**Calculated volume per atom and estimated Vickers hardness for crystals that contain aluminium**

For 12 crystals that contain aluminium we computed the volume per atom and estimated Vickers hardness with GFN1-xTB in tblite, and the results are collected in the table. We list the mean atomic mass as well, but it is fixed by the formula and not computed in these runs.

| crystal | volume per atom (Å³) | mean atomic mass (u) | estimated Vickers hardness (GPa) |
|---|---|---|---|
| AlGaInAs3 (P1) | 23.381 | 72.7 | 3.23 |
| AlGa2As2P (P1) | 22.777 | 57.9 | 3.76 |
| AlIn4P5 (I-4m2) | 25.379 | 64.1 | 4.01 |
| GaAl3As4 (Pmm2) | 22.235 | 56.3 | 4.27 |
| AlGa3In2As3P3 (Cm) | 23.530 | 65.3 | 4.48 |
| AlGaIn3P5 (C222_1) | 24.434 | 59.6 | 4.50 |
| Al2Ga2SbAsP2 (Pm) | 23.176 | 56.5 | 4.62 |
| Al2Ga2InAs2P3 (Cm) | 22.711 | 55.1 | 4.95 |
| Al4AsP3 (Cm) | 21.430 | 34.5 | 5.34 |
| Al4AsP3 (Pmm2) | 21.433 | 34.5 | 5.42 |
| Al4GaP5 (I-4) | 21.617 | 33.3 | 5.47 |
| Al2Ga3InP6 (Cm) | 22.564 | 47.0 | 5.47 |

If you compare two crystals from the table, the one with the higher estimated Vickers hardness usually has the lower mean atomic mass. An example that breaks the trend is AlGa3In2As3P3, which has a higher estimated Vickers hardness than AlGa2As2P (4.48 GPa and 3.76 GPa) but a mean atomic mass that is higher (65.3 u and 57.9 u). Likewise, AlGaIn3P5 has a higher estimated Vickers hardness than GaAl3As4 (4.50 GPa and 4.27 GPa), whereas its mean atomic mass, 59.6 u, is higher than the 56.3 u of GaAl3As4.